Density and volume per atom of crystals of space group Cm: calculated values

This table holds calculated density and volume per atom for 9 crystals of space group Cm. The calculations used LDA and were run in GPAW. Mean atomic masses are taken from the formulas and are not calculated results.

| crystal | density (g/cm³) | mean atomic mass (u) | volume per atom (Å³) |
|---|---|---|---|
| Hg4Se3S | 8.19 | 133.9 | 27.164 |
| Al2InBi2As | 6.23 | 110.3 | 29.379 |
| Cd4Se3S | 5.71 | 89.8 | 26.143 |
| AlGa2InSb2As2 | 5.34 | 84.3 | 26.209 |
| Zn4Se3S | 5.32 | 66.3 | 20.708 |
| SiGe2Sn | 5.05 | 73.0 | 23.996 |
| ZrSiC2 | 4.91 | 35.8 | 12.120 |
| Mg6Sb3As | 4.09 | 58.6 | 23.785 |
| Sc2TiSiO7 | 3.54 | 25.3 | 11.854 |

Of the crystals in the table, Al2InBi2As has the largest volume per atom, at 29.379 Å³, and Sc2TiSiO7 has the smallest volume per atom, at 11.854 Å³. Where the mean atomic mass is higher, the volume per atom is mostly larger too. The tendency does not hold for Hg4Se3S and Al2InBi2As. With 133.9 u against 110.3 u, Hg4Se3S has the higher mean atomic mass, but its volume per atom, 27.164 Å³, is smaller than that of Al2InBi2As, 29.379 Å³. Along Zn4Se3S 20.708 Å³, Cd4Se3S 26.143 Å³, Hg4Se3S 27.164 Å³, where one element moves down its group, the volume per atom rises step by step.